The table lists maximum gap near the Fermi level, distance to the site's neighbours and change in volume per atom for 12 point defects in crystals that contain carbon. All values were calculated with PBEsol in GPAW 26.7.0.

| crystal | crystal structure | defect | max. gap near the Fermi level (eV) | mean distance to neighbours (Å) | change in volume (%) |
|---|---|---|---|---|---|
| SrC2S2N2 | C2/c | Ca-doped, cell of 28 atoms | 3.6 | 2.4968 | −2.565 |
| Si3Sn2C5 | R3m | B-doped, cell of 30 atoms | 0.9 | 1.8036 | −2.092 |
| GeC | P6_3mc | B-doped, −2% biaxial strain in the (0001) plane, cell of 32 atoms | 1.9 | 1.7487 | −1.092 |
| TiSiC2 | P3m1 | N-doped, cell of 36 atoms | 0.6 | 1.9694 | −0.519 |
| Si3GeC4 | P3m1 | N-doped, cell of 32 atoms | 1.5 | 1.9319 | −0.482 |
| Al2CS | R3m | Cl-doped, cell of 28 atoms | 0.7 | 2.5231 | 0.274 |
| SiSnC2 | P3m1 | Ge-doped, cell of 36 atoms | 0.7 | 2.0520 | 0.700 |
| C | I4_1/amd | 6.25% B, −1% biaxial strain in the (001) plane | 3.4 | 1.5653 | 1.008 |
| Na2PdC2 | P-3m1 | 16.7% B, −1.2% biaxial strain in the (0001) plane | 0.5 | 1.4055 | 1.038 |
| SiC | zinc blende | Sb-doped, cell of 32 atoms | 1.3 | 2.0726 | 2.433 |
| Si5SnC6 | Cm | 16.7% B | 0.7 | 2.0455 | 3.023 |
| LiC | Immm | Na-doped, cell of 32 atoms | 3.3 | 2.5025 | 3.383 |

At 3.383 %, the change in volume per atom of Na-doped LiC is the largest here. The change in volume per atom of Ca-doped SrC2S2N2, −2.565 %, is the smallest. The maximum gap near the Fermi level does not follow the change in volume per atom in any clear way.